The values in the table below are the maximum zone-centre phonon frequency without LO shift, mean nearest-neighbour distance, elastic constant C11 and minimum optical phonon frequency of 8 crystals of space group P3m1, calculated with PET-OMAD-S using UPET.

\begin{tabular}{lrrrr}
\hline
crystal & max. phonon at Γ, no LO shift (cm⁻¹) & mean nearest-neighbour distance (Å) & C11 (GPa) & min. optical phonon at Γ (cm⁻¹) \\
\hline
Ge5C7 & 1139.8 & 1.8075 & 302 & 34 \\
ZrSi2SnC2 & 860.2 & 2.0450 & 168 & 33 \\
TaWCO & 755.0 & 2.0273 & 273 & 73 \\
Ge5C3 & 737.2 & 2.0402 & 249 & 35 \\
Si4Ge3Sn2C3 & 730.3 & 2.1319 & 173 & 47 \\
WMoC & 638.8 & 2.1068 & 420 & 146 \\
MgCd5Te3Se3 & 271.4 & 2.6932 & 66 & 18 \\
GaIn2Te2Se & 126.2 & 2.9336 & 73 & 61 \\
\hline
\end{tabular}

The mean nearest-neighbour distance tends to move opposite to the elastic constant C11, in the sense that crystals whose elastic constant C11 is higher mostly have a smaller mean nearest-neighbour distance. An example that does not follow the pattern is WMoC, whose elastic constant C11 of 420 GPa exceeds the 273 GPa of TaWCO, while the mean nearest-neighbour distance of WMoC (2.1068 Å) is larger than that of TaWCO (2.0273 Å). WMoC comes out with the highest elastic constant C11 in the table (420 GPa), and MgCd5Te3Se3 with the lowest elastic constant C11 (66 GPa).